The table holds 12 crystals that contain aluminium. It lists their mean nearest-neighbour distance, formation energy and density. SIESTA was used to compute these with PBEsol. The mean atomic mass is not a calculated result. It follows from the formula.

```
crystal           structure  mean atomic mass (u)  mean nearest-neighbour distance (Å)  formation energy (eV/atom)  density (g/cm³)
TaAlO4               I4_1md                  45.3                                1.913                     -3.1140            7.290
AlInO3     cubic perovskite                  38.0                                1.998                     -1.9676            6.273
ScAlN2                 R-3m                  25.0                                2.116                     -1.8836            4.232
AlGaO3     cubic perovskite                  28.9                                1.973                     -1.6832            4.967
La3AlO                Pm-3m                  91.9                                2.704                     -1.4312            6.125
GaAlN2                  R3m                  31.2                                1.911                     -1.1908            4.688
HfTiTaAl9              Fmm2                  54.2                                2.703                     -0.3834            5.607
Ga3AlAs4              P-43m                  67.0                                2.467                     -0.3535            4.802
Ca4Li5Al3              P2/m                  23.0                                3.020                     -0.1668            1.649
Mn6AlBSb                P-6                  54.4                                2.277                     -0.0173            7.453
AlSb              NiAs type                  74.4                                2.860                     -0.0084            5.290
LiAlPbBi2              Pmmm                 131.8                                2.915                      0.1988            6.963
```

Crystals with a higher formation energy mostly have a larger mean nearest-neighbour distance as well. This is a tendency, not a strict rule. Compare GaAlN2 with AlInO3. The formation energy is higher for GaAlN2, at -1.1908 eV/atom against -1.9676 eV/atom. The mean nearest-neighbour distance of GaAlN2, 1.911 Å, is nevertheless smaller than that of AlInO3, 1.998 Å. The mean nearest-neighbour distance ranges from 1.911 Å to 3.020 Å. The low end is GaAlN2. The high end is Ca4Li5Al3.